The table that follows gathers 8 crystals of space group Cmc2_1 together with their volume per atom, formation energy, maximum atomic spin moment and band gap on the k-point mesh. The values are not measured but calculated, with PBE+U as implemented in VASP 6.6.1. Gaps under 0.1 eV are given as zero.

```
crystal    volume per atom (Å³)  formation energy (eV/atom)  max. spin moment of an atom (μB)  gap on the k-point mesh (eV)
Eu2Ir3Pb5                 24.69                      -0.151                               6.7                          0.00
Eu2ZnSiP                  25.46                      -0.599                               6.7                          0.00
V3Ag2PtO8                 11.99                      -1.587                               1.9                          0.00
ScVCd2O6                  13.66                      -2.369                               0.0                          2.16
Mg3Mn2O7                   9.81                      -2.444                               3.1                          0.86
Sc3NiO6                   11.26                      -3.105                               2.0                          1.47
Lu3CoO6                   12.53                      -3.384                               3.0                          1.60
Lu3MnO6                   12.49                      -3.531                               3.8                          1.41
```

Looking down the table, I see that the crystals with a higher formation energy mostly show a smaller band gap on the k-point mesh. A counterexample: ScVCd2O6 (formation energy -2.369 eV/atom, band gap on the k-point mesh 2.16 eV) and Lu3MnO6 (formation energy -3.531 eV/atom, band gap on the k-point mesh 1.41 eV). The formation energy of ScVCd2O6 is higher, yet its band gap on the k-point mesh is larger.